### Numerical experiment: band gap and maximum atomic spin moment of crystals of space group Amm2 that contain oxygen

For each of 10 crystals of space group Amm2 that contain oxygen, the band gap and maximum atomic spin moment were calculated with PBE in GPAW and entered in the table below.

| crystal | band gap (eV) | max. spin moment of an atom (μB) |
|---|---|---|
| LaLu2FeO6 | 0.87 | 3.83 |
| Ba2NbFeO6 | 0.00 | 3.56 |
| MgFeS2O8 | 0.23 | 3.51 |
| HfCo2WO8 | 0.16 | 2.84 |
| ZrCo2WO8 | 0.15 | 2.83 |
| V2AsPO8 | 0.00 | 1.81 |
| BaCaRu2O6 | 0.00 | 1.29 |
| KScRu2O6 | 0.00 | 0.57 |
| MgCuO2 | 0.00 | 0.00 |
| IrWO5 | 0.00 | 0.00 |

Sorting the table by maximum atomic spin moment shows the band gap increasing for the most part. Ba2NbFeO6 and ZrCo2WO8 do not fit the pattern. With 3.56 μB, Ba2NbFeO6 has a larger maximum atomic spin moment than ZrCo2WO8 with 2.83 μB, yet the band gap of Ba2NbFeO6 (0.00 eV) is smaller than that of ZrCo2WO8 (0.15 eV). Dividing the table by whether the crystals contain iron gives a mean maximum atomic spin moment of 3.63 μB for the 3 that do and 1.33 μB for those that do not.